### Worked example: density, formation energy and volume per atom of crystals of space group Pmmm that contain tellurium

Using UPET with PET-OMat-S, density, formation energy and volume per atom were computed for 9 crystals of space group Pmmm that contain tellurium, and these values make up the table below. The mean atomic mass is not a calculated result: it follows directly from the formula.

```json
[
  {"crystal": "Ge4TeSe2S", "density (g/cm³)": 5.4, "mean atomic mass (u)": 76.02, "formation energy (eV/atom)": -0.1472, "volume per atom (Å³)": 23.185},
  {"crystal": "SiGeSn2Te8", "density (g/cm³)": 5.6, "mean atomic mass (u)": 113.24, "formation energy (eV/atom)": 0.1530, "volume per atom (Å³)": 33.629},
  {"crystal": "Zr2SiGeTe8", "density (g/cm³)": 5.6, "mean atomic mass (u)": 108.66, "formation energy (eV/atom)": -0.2482, "volume per atom (Å³)": 32.247},
  {"crystal": "Sn4TeSe2S", "density (g/cm³)": 5.8, "mean atomic mass (u)": 99.06, "formation energy (eV/atom)": -0.3819, "volume per atom (Å³)": 28.302},
  {"crystal": "Ge8Te7S", "density (g/cm³)": 6.0, "mean atomic mass (u)": 94.14, "formation energy (eV/atom)": -0.0741, "volume per atom (Å³)": 26.203},
  {"crystal": "Zn2Sn2TeSe3", "density (g/cm³)": 6.0, "mean atomic mass (u)": 91.59, "formation energy (eV/atom)": -0.2897, "volume per atom (Å³)": 25.168},
  {"crystal": "Hg2Sn2TeSe3", "density (g/cm³)": 7.6, "mean atomic mass (u)": 125.39, "formation energy (eV/atom)": -0.2083, "volume per atom (Å³)": 27.446},
  {"crystal": "Pb4TeSe2S", "density (g/cm³)": 7.8, "mean atomic mass (u)": 143.30, "formation energy (eV/atom)": -0.5073, "volume per atom (Å³)": 30.622},
  {"crystal": "Pb2TeSe", "density (g/cm³)": 7.9, "mean atomic mass (u)": 155.24, "formation energy (eV/atom)": -0.4785, "volume per atom (Å³)": 32.711}
]
```

Reading down the column, SiGeSn2Te8 has the largest volume per atom, 33.629 Å³, and Ge4TeSe2S the smallest, 23.185 Å³. As a rule, though not without exceptions, a larger volume per atom goes together with a higher mean atomic mass in this table. Against the tendency, SiGeSn2Te8 combines a larger volume per atom than Pb4TeSe2S (33.629 Å³ against 30.622 Å³) with a mean atomic mass that is lower (113.24 u against 143.30 u). Going down a group for a single element gives the series Ge4TeSe2S 23.185 Å³, Sn4TeSe2S 28.302 Å³, Pb4TeSe2S 30.622 Å³, along which the volume per atom increases at every step.